Below are mean nearest-neighbour distance and formation energy of 6 crystals of space group Cmmm that contain fluorine. We calculated them with VASP 6.6.1 at the rev-vdW-DF2 level. The column for mean atomic mass comes from the formula alone.

| crystal | mean nearest-neighbour distance (Å) | formation energy (eV/atom) | mean atomic mass (u) |
|---|---|---|---|
| CdCuH2F2 | 1.910 | -0.76 | 36.0 |
| AuBiF4 | 2.299 | -1.60 | 80.3 |
| BeCdH2F2 | 1.587 | -1.24 | 26.9 |
| NbGaF8 | 1.863 | -2.90 | 31.5 |
| CdHgH2F2 | 2.095 | -0.69 | 58.8 |
| HfAg2MoF12 | 1.972 | -2.57 | 44.9 |

Ranking by mean atomic mass gives the same list as ranking by mean nearest-neighbour distance, with no exceptions. AuBiF4 has the largest mean nearest-neighbour distance here (2.299 Å). BeCdH2F2 has the smallest (1.587 Å).